The values in this table come from PET-OMAD-S calculations in UPET 0.3.1 and cover the maximum zone-centre phonon frequency without LO shift, minimum optical phonon frequency and formation energy of 10 crystals that contain selenium.

```
crystal     structure  max. phonon at Γ, no LO shift (cm⁻¹)  min. optical phonon at Γ (cm⁻¹)  formation energy (eV/atom)
Ge2Se3S          Fmm2                                330.92                             −105                      −0.059
HfSiSe4          Cmmm                                376.29                              −56                      −0.630
Cd4TeSeS2          Pm                                266.74                               26                      −0.524
ZrSnSe4           I-4                                267.27                               44                      −0.577
GaCuSe2         I-42d                                238.95                               60                      −0.455
Ga4Te3Se3          C2                                244.62                               42                      −0.372
CdSe        NiAs type                                158.61                               63                      −0.436
Pb3Te2Se        P-3m1                                115.72                               43                      −0.421
GePb4TeSe4        R3m                                160.73                               27                      −0.431
PtSn3SeS7         R3m                                324.17                               55                      −0.427
```

We find no clear link between the maximum zone-centre phonon frequency without LO shift and the formation energy in this set. The 3 crystals that contain sulfur have a mean formation energy of −0.337 eV/atom, the others a mean of −0.475 eV/atom.

The phonon frequencies below follow the usual convention, in which a negative sign marks an imaginary frequency. An imaginary frequency indicates that the structure is not stable as it stands. Some of the crystals here exist only on paper, and calculations like these do not tell which of them can be made.